Calculated with vdW-DF3-opt2 in Quantum ESPRESSO 7.5, the density and mean nearest-neighbour distance of 12 crystals that contain niobium are collected in the table below.

```json
[
  {"crystal": "Ti3NbGe2 (I4mm)", "density (g/cm³)": 6.6, "mean nearest-neighbour distance (Å)": 2.627},
  {"crystal": "NbO2 (C2/m)", "density (g/cm³)": 5.1, "mean nearest-neighbour distance (Å)": 1.934},
  {"crystal": "NbB2 (I4_1/amd)", "density (g/cm³)": 6.9, "mean nearest-neighbour distance (Å)": 1.999},
  {"crystal": "NbO2 (Pbca)", "density (g/cm³)": 6.4, "mean nearest-neighbour distance (Å)": 2.058},
  {"crystal": "Nb3C2 (P-3m1)", "density (g/cm³)": 7.8, "mean nearest-neighbour distance (Å)": 2.172},
  {"crystal": "NbAs (I4_1md)", "density (g/cm³)": 8.0, "mean nearest-neighbour distance (Å)": 2.617},
  {"crystal": "NbN (WC type)", "density (g/cm³)": 8.2, "mean nearest-neighbour distance (Å)": 2.228},
  {"crystal": "Nb2Se5 (C2/m)", "density (g/cm³)": 4.1, "mean nearest-neighbour distance (Å)": 2.421},
  {"crystal": "KNbO3 (cubic perovskite)", "density (g/cm³)": 4.7, "mean nearest-neighbour distance (Å)": 2.167},
  {"crystal": "KNbS3 (cubic perovskite)", "density (g/cm³)": 3.3, "mean nearest-neighbour distance (Å)": 2.619},
  {"crystal": "NbO2 (I4_1/amd)", "density (g/cm³)": 5.9, "mean nearest-neighbour distance (Å)": 2.012},
  {"crystal": "TiTaNb2C4 (P3m1)", "density (g/cm³)": 7.6, "mean nearest-neighbour distance (Å)": 2.105}
]
```

In this table, the mean nearest-neighbour distance and the density show no clear relation. Nearly equal in mean nearest-neighbour distance, at 2.617 Å and 2.619 Å, NbAs and KNbS3 still differ clearly in density, at 8.0 g/cm³ and 3.3 g/cm³. The mean nearest-neighbour distance ranges from 1.934 Å for NbO2 (C2/m) to 2.627 Å for Ti3NbGe2.